Films with (110) faces and their computed electron affinity, band gap and ionisation energy

For 11 films with (110) faces I ran HSE06+D3(BJ) calculations in VASP. The table shows the resulting electron affinity, band gap and ionisation energy. The structures were relaxed beforehand with PBE, not with the method used for these values.

| crystal | crystal structure | film | electron affinity (eV) | band gap (eV) | ionisation energy (eV) |
|---|---|---|---|---|---|
| Al5Sb2As3(110) | – | 10 Å, Sb at the surface | 4.307 | 0.9 | 5.195 |
| Al5As3P2(110) | – | 10 Å, P at the surface | 4.416 | 1.5 | 5.874 |
| LuN(110) | rock salt | 10.1 Å | 2.107 | 1.6 | 3.666 |
| InAs(110) | zinc blende | 13.1 Å | 4.160 | 1.1 | 5.238 |
| KBH4(110) | F-43m | 9.5 Å | 1.016 | 6.4 | 7.447 |
| SrTe(110) | rock salt | 9.5 Å | 2.252 | 2.5 | 4.766 |
| CsCl(110) | rock salt | 7.5 Å | 1.231 | 5.0 | 6.232 |
| AlAs(110) | zinc blende | 10.1 Å | 4.351 | 1.5 | 5.806 |
| HgSe(110) | zinc blende | 19.9 Å | 5.281 | 0.5 | 5.796 |
| InSb(110) | zinc blende | 4.7 Å | 3.528 | 1.7 | 5.207 |
| CuCl(110) | zinc blende | 9.6 Å | 3.769 | 2.7 | 6.470 |

- I get the largest band gap for KBH4(110), 6.4 eV, and the smallest band gap for HgSe(110), 0.5 eV.
- I see a tendency for a larger electron affinity to come with a smaller band gap, with a few entries that don't follow it.
- I'd point to CuCl(110) and LuN(110) as one exception. The electron affinity is 3.769 eV for CuCl(110) and 2.107 eV for LuN(110), while the band gap is 2.7 eV for CuCl(110) and 1.6 eV for LuN(110), so the band gap of CuCl(110) is larger despite its larger electron affinity.
- Taking only the 4 crystals that contain arsenic, the average band gap is 1.2 eV. The remaining crystals average 2.9 eV.